Values of mean nearest-neighbour distance, energy above the bulk, layer spacing and band gap in sheets that contain iodine

What follows is a table of mean nearest-neighbour distance, energy above the bulk, layer spacing and band gap for 11 sheets that contain iodine, computed with r2SCAN+rVV10 in VASP 6.6.1.

```
crystal      form  mean nearest-neighbour distance (Å)  energy above the bulk (J/m²)  layer spacing (Å)  band gap (eV)
FeCoPI   3 layers                                 2.23                         0.626               5.39          0.000
Mg3ICl5  2 layers                                 2.54                         0.154               6.36          5.618
MoPI     2 layers                                 2.56                         0.956               6.38          0.000
TlI      2 layers                                 3.29                         0.369               6.44          2.707
PbIBr    2 layers                                 3.10                         0.181               6.73          2.932
GeI2     2 layers                                 3.00                         0.216               6.94          2.328
CdI2     3 layers                                 3.00                         0.199               6.95          2.773
BiTeI    3 layers                                 3.12                         0.262               7.06          1.034
PbI2     2 layers                                 3.23                         0.176               7.13          2.832
ZrI2     2 layers                                 2.94                         0.241               7.55          0.409
YCI      2 layers                                 2.25                         0.236              10.50          0.000
```

There is a tendency for a larger band gap to go with a lower energy above the bulk. It is a tendency, not a strict rule. The tendency does not hold for TlI and YCI. Although TlI has a larger band gap (2.707 eV against 0.000 eV), its energy above the bulk (0.369 J/m²) is higher than that of YCI (0.236 J/m²). The energy above the bulk is highest for MoPI (0.956 J/m²) and lowest for Mg3ICl5 (0.154 J/m²).